Computed maximum shift of a host atom and defect formation energy across point defects in crystals that contain indium

The values below are maximum shift of a host atom and defect formation energy of 12 point defects in crystals that contain indium, computed with PET-OMAD-S as implemented in UPET.

| crystal | crystal structure | defect | max. shift of a host atom (Å) | defect formation energy (eV) |
|---|---|---|---|---|
| Al2Ga2InSb5 | R3m | Ga-on-Al antisite (site 2 of 2), cell of 30 atoms | 0.01 | 0.00 |
| YScIn2N4 | R-3m | Sc-on-Y antisite, cell of 32 atoms | 0.07 | -0.25 |
| Sc3Ga2InN6 | Cm | In-on-Sc antisite (site 2 of 3), cell of 24 atoms | 0.07 | 4.75 |
| YIn3 | Cu3Au type | In vacancy, cell of 31 atoms | 0.08 | 1.00 |
| In6SbAs2P3 | P-4m2 | Sb-on-As antisite, cell of 24 atoms | 0.12 | 0.45 |
| Ga4InSb5 | R3m | Ga-on-Sb antisite (site 3 of 5), cell of 30 atoms | 0.19 | 1.22 |
| ScInSb2Te6 | – | Te vacancy (site 6 of 6), sheet, cell of 19 atoms | 0.20 | 1.18 |
| In3SbAsP | Pm | In-on-As antisite (site 1 of 2), cell of 24 atoms | 0.28 | 1.74 |
| Li2InPb | P4/mmm | B interstitial, cell of 33 atoms | 0.48 | 2.56 |
| InN | I4/mmm | In interstitial, −0.75% biaxial strain in the (001) plane, cell of 33 atoms | 0.55 | 6.94 |
| Al2InP3 | I-4m2 | In interstitial, cell of 31 atoms | 1.63 | 3.47 |
| YIn3N4 | Pm-3m | Y interstitial, cell of 33 atoms | 2.63 | 2.63 |

The maximum shift of a host atom generally follows the defect formation energy: a higher defect formation energy mostly comes with a larger maximum shift of a host atom. Against this tendency, the In-on-Sc antisite in Sc3Ga2InN6 combines a higher defect formation energy than the Te vacancy in ScInSb2Te6 (4.75 eV against 1.18 eV) with a maximum shift of a host atom that is smaller (0.07 Å against 0.20 Å). The largest maximum shift of a host atom in the table belongs to the Y interstitial in YIn3N4 (2.63 Å), the smallest to the Ga-on-Al antisite in Al2Ga2InSb5 (0.01 Å).